This table gives calculated values, not measured ones: the density, mean nearest-neighbour distance and formation energy of 9 crystals of space group C2/m, obtained with MACE-MPA-0 in MACE. Unlike the other columns, the mean atomic mass requires no calculation beyond the formula.

```json
[
  {"crystal": "Si3Ge2", "density (g/cm³)": 3.55, "mean nearest-neighbour distance (Å)": 2.383, "mean atomic mass (u)": 45.9, "formation energy (eV/atom)": 0.016},
  {"crystal": "Si3CO8", "density (g/cm³)": 3.82, "mean nearest-neighbour distance (Å)": 1.652, "mean atomic mass (u)": 18.7, "formation energy (eV/atom)": -1.861},
  {"crystal": "La2AlGaS6", "density (g/cm³)": 4.44, "mean nearest-neighbour distance (Å)": 2.506, "mean atomic mass (u)": 56.7, "formation energy (eV/atom)": -1.406},
  {"crystal": "SiGe6", "density (g/cm³)": 4.82, "mean nearest-neighbour distance (Å)": 2.436, "mean atomic mass (u)": 66.3, "formation energy (eV/atom)": 0.006},
  {"crystal": "CoNiSi4", "density (g/cm³)": 4.84, "mean nearest-neighbour distance (Å)": 2.318, "mean atomic mass (u)": 38.3, "formation energy (eV/atom)": -0.447},
  {"crystal": "Y2Ta2O9", "density (g/cm³)": 6.19, "mean nearest-neighbour distance (Å)": 1.993, "mean atomic mass (u)": 52.6, "formation energy (eV/atom)": -2.983},
  {"crystal": "Ni3Sn4", "density (g/cm³)": 8.43, "mean nearest-neighbour distance (Å)": 2.614, "mean atomic mass (u)": 93.0, "formation energy (eV/atom)": -0.238},
  {"crystal": "Ni5Au2", "density (g/cm³)": 12.63, "mean nearest-neighbour distance (Å)": 2.585, "mean atomic mass (u)": 98.2, "formation energy (eV/atom)": 0.110},
  {"crystal": "CoIr", "density (g/cm³)": 16.15, "mean nearest-neighbour distance (Å)": 2.578, "mean atomic mass (u)": 125.6, "formation energy (eV/atom)": 0.035}
]
```

The highest formation energy belongs to Ni5Au2 (0.110 eV/atom), the lowest to Y2Ta2O9 (-2.983 eV/atom). In general, the mean nearest-neighbour distance rises with the formation energy, although not in every case. Counter to this tendency, the mean nearest-neighbour distance of Si3Ge2 (2.383 Å) is smaller than that of La2AlGaS6 (2.506 Å), even though the formation energy of Si3Ge2 is higher (0.016 eV/atom vs -1.406 eV/atom).